Using UPET at the PET-OMat-S+D3(BJ) level, we calculated the mean nearest-neighbour distance and density of 13 crystals that contain gallium. The table summarizes the results. The mean atomic mass requires no calculation, as the formula determines it.

| crystal | structure | mean atomic mass (u) | mean nearest-neighbour distance (Å) | density (g/cm³) |
|---|---|---|---|---|
| AlGaBi2 | P-4m2 | 128.7 | 2.7579 | 6.607 |
| GaInTe2 | P3m1 | 109.9 | 2.6981 | 5.640 |
| Ga8Te4Se3S | P3m1 | 83.6 | 2.5083 | 5.179 |
| GaInAg2Se4 | I-4 | 89.5 | 2.5054 | 5.671 |
| Ga2CdSe4 | I-4 | 81.1 | 2.4661 | 5.269 |
| Al2GaAs3 | P3m1 | 58.1 | 2.4549 | 4.225 |
| Al2GaInP4 | R3m | 45.3 | 2.3748 | 3.504 |
| Ga3AsP2 | P3m1 | 57.7 | 2.3714 | 4.547 |
| GaS | R3m | 50.9 | 2.3446 | 3.950 |
| Sc2GaN3 | Immm | 33.6 | 2.1727 | 5.192 |
| YSc2Ga3N6 | C2 | 39.3 | 2.1354 | 5.927 |
| Na2GaNiF7 | Imma | 27.9 | 2.0053 | 3.696 |
| Ga7InN8 | P3m1 | 44.7 | 1.9637 | 6.185 |

At the extremes of mean nearest-neighbour distance lie AlGaBi2, with 2.7579 Å, and Ga7InN8, with 1.9637 Å. Crystals with a larger mean nearest-neighbour distance tend to have a higher mean atomic mass as well. Sc2GaN3 departs from this trend: its mean nearest-neighbour distance of 2.1727 Å exceeds the 1.9637 Å of Ga7InN8, yet its mean atomic mass of 33.6 u is lower than the 44.7 u of Ga7InN8.